The following table gathers calculated values of the minimum direct gap and lattice parameter b for 7 crystals of space group Cc that contain selenium. All of them come from r2SCAN calculations carried out in the unnamed code.

```
crystal   minimum direct gap (eV)  b (Å)
Cu2SiSe3                      0.7  11.73
ZnCd2Se3                      1.2  12.71
Sb2TeSeS                      1.3  13.35
MgCd2Se3                      1.7  12.87
BeCd2Se3                      1.8  12.43
Mg2CdSe3                      2.5  12.74
Al2TeSeS                      3.2  10.18
```

No clear connection between the minimum direct gap and the lattice parameter b emerges from these data. In this set, no crystal exceeds Al2TeSeS in minimum direct gap (3.2 eV), and none falls below Cu2SiSe3 (0.7 eV).